# Computed distance to the site's neighbours and density of states near the Fermi level for a set of point defects in crystals that contain palladium

For 14 point defects in crystals that contain palladium, the table reports the distance to the site's neighbours and density of states near the Fermi level. All entries come from PBEsol calculations that we run in the unnamed plane-wave code.

```
crystal,crystal structure,defect,mean distance to neighbours (Å),DOS within 0.4 eV of the Fermi level (states/eV per atom)
PdPtSi2,P2_1/m,"6.25% Ge, −3% biaxial strain in the (010) plane",2.63,0.23
Pd2PtIrSi4,Pm,25% Cd,2.75,0.26
NiPdSi2,Pmn2_1,"Ag-doped, cell of 32 atoms",2.61,0.30
Ni3PdSi4,Pm,16.7% Zn,2.59,0.33
Cu3Pd,Cu3Au type,"Ag-doped, cell of 32 atoms",2.61,0.34
NiPdSiGe,P2_1,"Cu-doped, cell of 32 atoms",2.57,0.35
Co2NiPdGe4,Pm,25% Cu,2.44,0.36
LaPd2Sb2,P4/nmm,6.25% Ge,2.49,0.42
ScInPdPt,F-43m,"Tl-doped, cell of 32 atoms",2.86,0.49
LaInPd2,P6_3/mmc,"Sr-doped, cell of 32 atoms",3.14,0.52
ZrPdAs,P-62m,"Nb-doped, cell of 27 atoms",2.92,0.59
Ti2ZnPd,P4/mmm,"Co-doped, −1% biaxial strain in the (001) plane, cell of 32 atoms",2.85,1.05
Co9Pd5,P3m1,11.1% Fe,2.58,1.06
CuPd,CsCl type,"Pt-doped, cell of 32 atoms",2.57,1.12
```

Across the table, the distance to the site's neighbours gives no clear indication of the density of states near the Fermi level.